The following table gives calculated values of minimum direct gap and volume per atom for 12 crystals of space group I-4m2. The calculations were carried out in Quantum ESPRESSO at the PBEsol level.

```
crystal      minimum direct gap (eV)  volume per atom (Å³)
Y2AsPO8                         4.19                 12.55
HfSiO4                          4.07                 11.28
ScGa2N3                         2.41                 12.30
Ga3AsP2                         1.27                 20.89
LiCr4BiO8                       1.27                 11.08
Al3SbP2                         1.13                 23.02
Al7SbAs6                        1.07                 23.72
Be2Cd3Se4S                      0.93                 22.53
MgPb4Te3Se2                     0.63                 38.37
Ga2CuPS2                        0.42                 18.87
Cd3Hg2S5                        0.25                 25.08
In3AsP2                         0.21                 26.26
```

As a rule, though not without exceptions, the crystals with a larger volume per atom are those with a smaller minimum direct gap. Not all crystals follow the trend, as Y2AsPO8 and LiCr4BiO8 show. The volume per atom is larger for Y2AsPO8 (12.55 Å³ versus 11.08 Å³), but the minimum direct gap of Y2AsPO8, 4.19 eV, is larger than that of LiCr4BiO8, 1.27 eV.

A second departure from this tendency appears for Al3SbP2 and Ga2CuPS2: although Al3SbP2 has the larger volume per atom (23.02 Å³ against 18.87 Å³), its minimum direct gap of 1.13 eV is larger than the 0.42 eV found for Ga2CuPS2. The mean minimum direct gap amounts to 3.18 eV among the 3 crystals that contain oxygen and to 0.92 eV among the remaining ones. Although the volume per atom is almost identical for HfSiO4 (11.28 Å³) and LiCr4BiO8 (11.08 Å³), their minimum direct gap differs markedly, at 4.07 eV against 1.27 eV. Of all the crystals listed, Y2AsPO8 shows the largest minimum direct gap (4.19 eV) and In3AsP2 the smallest (0.21 eV).